Lattice parameter a and effective electron mass of crystals with the zinc-blende structure

Calculations with rSCAN in GPAW give the lattice parameter a and effective electron mass for the 13 crystals with the zinc-blende structure in the table below.

```
crystal,a (Å),electron mass (mₑ)
AlP,5.47,0.322
AlAs,5.68,0.313
GaP,5.48,0.303
BAs,4.78,0.286
ZnS,5.38,0.196
CuBr,5.67,0.185
CuI,6.05,0.181
ZnSe,5.65,0.125
ZnTe,6.10,0.112
CdSe,6.12,0.090
CdTe,6.54,0.088
InP,5.89,0.073
GaAs,5.68,0.049
```

If we compare two crystals, the one with the larger lattice parameter a will in most cases have the smaller effective electron mass. ZnTe and GaAs go against the tendency. Although the lattice parameter a of ZnTe is larger (6.10 Å versus 5.68 Å), its effective electron mass is larger than that of GaAs (0.112 mₑ versus 0.049 mₑ). AlAs and ZnS also go against the tendency. Although AlAs has the larger lattice parameter a (5.68 Å compared with 5.38 Å), its effective electron mass (0.313 mₑ) is larger than that of ZnS (0.196 mₑ). Splitting the table in two, we find a mean lattice parameter a of 5.38 Å for the 3 crystals that contain arsenic and of 5.83 Å for the rest.